# Substitution energy and density of states near the Fermi level computed for point defects in crystals that contain antimony

The unnamed code was used to calculate the substitution energy and density of states near the Fermi level of 12 point defects in crystals that contain antimony with r2SCAN, and the results were entered in the table.

\begin{tabular}{lrrrr}
\hline
crystal & crystal structure & defect & substitution energy (eV) & DOS within 0.4 eV of the Fermi level (states/eV per atom) \\
\hline
Ga2SbAs & R3m & Ge-doped, cell of 28 atoms & 0.97 & 0.13 \\
ScPd6Sb & P4/mmm & As-doped, cell of 32 atoms & 0.93 & 0.44 \\
PtSb2 & Pa-3 & Ga-doped, cell of 48 atoms & 0.74 & 0.20 \\
AlIn3B2Sb6 & C222 & Sn-doped, cell of 24 atoms & 0.56 & 0.16 \\
InSb & Cmcm & Hf-doped, cell of 24 atoms & 0.14 & 0.37 \\
GaInSb2 & Cm & Al-doped, cell of 32 atoms & 0.06 & 0.36 \\
GaIn2Sb3 & P3m1 & Mg-doped, cell of 24 atoms & -0.05 & 0.17 \\
La4BiSb & I4mm & As-doped, cell of 30 atoms & -0.15 & 1.07 \\
Sb3Te2 & R-3m & Se-doped, cell of 65 atoms & -0.17 & 0.49 \\
GaB2Sb2As & P3m1 & Si-doped, cell of 24 atoms & -0.31 & 0.15 \\
In3Sb2P & P3m1 & S-doped, cell of 24 atoms & -0.34 & 0.12 \\
In7Sb2As5 & C2/m & Se-doped, cell of 28 atoms & -1.49 & 0.44 \\
\hline
\end{tabular}

Sorting the crystals by substitution energy left their values of density of states near the Fermi level without any clear pattern. No crystal in the table exceeded As-doped La4BiSb in density of states near the Fermi level, which came to 1.07 states/eV per atom, and none fell below S-doped In3Sb2P, at 0.12 states/eV per atom.

Each defect was neutral, and its energy was referred to atoms exchanged with the pure elements.